The distance to the site's neighbours, change in volume per atom and density of states near the Fermi level of point defects in crystals that contain tellurium

The table below holds the distance to the site's neighbours, change in volume per atom and density of states near the Fermi level of 13 point defects in crystals that contain tellurium. All values were calculated with PBE+D3(BJ) in the unnamed code.

\begin{tabular}{lrrrrr}
\hline
crystal & crystal structure & defect & mean distance to neighbours (Å) & change in volume (\%) & DOS within 0.4 eV of the Fermi level (states/eV per atom) \\
\hline
PtTeSe & P3m1 & 25\% P & 2.456 & -2.6 & 0.29 \\
PtTe2 & CdI2 type & Bi-doped, cell of 27 atoms & 2.784 & 0.4 & 0.35 \\
HfTe2 & CdI2 type & As-doped, −2\% biaxial strain in the (0001) plane, cell of 27 atoms & 2.630 & -0.7 & 0.30 \\
ZrHfTe2S2 & P3m1 & 25\% I & 2.942 & 0.2 & 0.38 \\
Ni11Ge2Te4 & P4mm & 12.5\% S & 2.202 & -1.6 & 0.65 \\
Sc2TeSe & P3m1 & S-doped, cell of 36 atoms & 2.617 & -1.7 & 0.56 \\
Pt2TeSeS2 & Pm & 25\% As & 2.511 & -1.6 & 0.22 \\
Zr3Te5S & P3m1 & Se-doped, cell of 36 atoms & 2.678 & -0.4 & 0.32 \\
HfTiTe4 & P-3m1 & Bi-doped, cell of 24 atoms & 3.020 & 3.8 & 0.46 \\
ZrHfTe2Se2 & P3m1 & 25\% Bi & 3.145 & -0.7 & 0.32 \\
WMoTe4 & P2\_1/m & 3.12\% P & 2.467 & -0.4 & 0.33 \\
ZrTi2SnTe8 & P2/m & Al-doped, cell of 48 atoms & 2.786 & -1.0 & 0.49 \\
W2Mo2Te5Se3 & Pm & Bi-doped, cell of 24 atoms & 2.850 & 0.0 & 0.38 \\
\hline
\end{tabular}

Across these crystals, the change in volume per atom gives no clear indication of the density of states near the Fermi level. At the extremes of density of states near the Fermi level stand Ni11Ge2Te4 with 12.5% S with 0.65 states/eV per atom and Pt2TeSeS2 with 25% As with 0.22 states/eV per atom.